Listed below are 7 films that contain oxygen with their electron affinity, mean nearest-neighbour distance and band gap, as calculated with PBE in SIESTA.

```
crystal           crystal structure                    film  electron affinity (eV)  mean nearest-neighbour distance (Å)  band gap (eV)
LaNbSi2O8(100)                I-4m2                   6.9 Å                    4.72                                 1.75           2.46
ZrO2(100)                  P4_2/nmc                  16.3 Å                    2.17                                 2.07           3.34
ZnO(11-20)                 wurtzite                   6.6 Å                    4.28                                 1.93           1.72
HfO2(100)                  P4_2/nmc                   5.4 Å                    2.00                                 2.07           2.71
BaSr2CaO4(11-20)                  –  8 Å, Ca at the surface                    0.55                                 2.37           2.21
TiO2(001)                  P4_2/mnm                   4.4 Å                    3.76                                 1.88           1.31
SiO2(110)                         –  12 Å, O at the surface                    4.21                                 1.74           3.82
```

The table showed a tendency for crystals of larger mean nearest-neighbour distance to have a smaller electron affinity. Compared with SiO2(110), LaNbSi2O8(100) had a larger mean nearest-neighbour distance, 1.75 Å against 1.74 Å, but a larger electron affinity, 4.72 eV against 4.21 eV, contrary to the tendency. No crystal in the table exceeded LaNbSi2O8(100) in electron affinity, which came to 4.72 eV, and none fell below BaSr2CaO4(11-20), at 0.55 eV.